### Calculated elastic constant C33 and elastic constant C11 for crystals that contain chlorine

The values in the table are computed ones: the elastic constant C33 and elastic constant C11 of 11 crystals that contain chlorine, from SevenNet-0 runs in SevenNet 0.13.0.

| crystal | structure | C33 (GPa) | C11 (GPa) |
|---|---|---|---|
| Cs4TiGeCl12 | R-3m | 13.30 | 13.0 |
| CsKNClO8 | I-4m2 | 19.59 | 34.4 |
| Ca2PbCl6 | P-3m1 | 45.46 | 50.0 |
| Cs2TiPCl | P-6m2 | 49.42 | 32.0 |
| Pb2ClF3 | R3m | 51.24 | 60.1 |
| SrAgSCl | P4/nmm | 57.64 | 55.3 |
| Ca2ClF3 | R3m | 65.69 | 89.1 |
| Cu2ICl | P3m1 | 79.94 | 60.5 |
| SmY2ClO4 | P4/mmm | 93.97 | 156.0 |
| DyY2ClO4 | P4/mmm | 98.08 | 166.1 |
| Sc3C2Cl | P-3m1 | 190.78 | 236.6 |

Sorted from the highest elastic constant C11 to the lowest elastic constant C11, the list starts with Sc3C2Cl at 236.6 GPa and ends with Cs4TiGeCl12 at 13.0 GPa. There is a tendency in the table: a higher elastic constant C33 mostly comes with a higher elastic constant C11. Compare Cs2TiPCl with CsKNClO8. Although Cs2TiPCl has a higher elastic constant C33 (49.42 GPa versus 19.59 GPa), its elastic constant C11 is lower (32.0 GPa versus 34.4 GPa). The mean elastic constant C11 is 26.5 GPa among the 3 crystals that contain caesium and 109.2 GPa among the rest.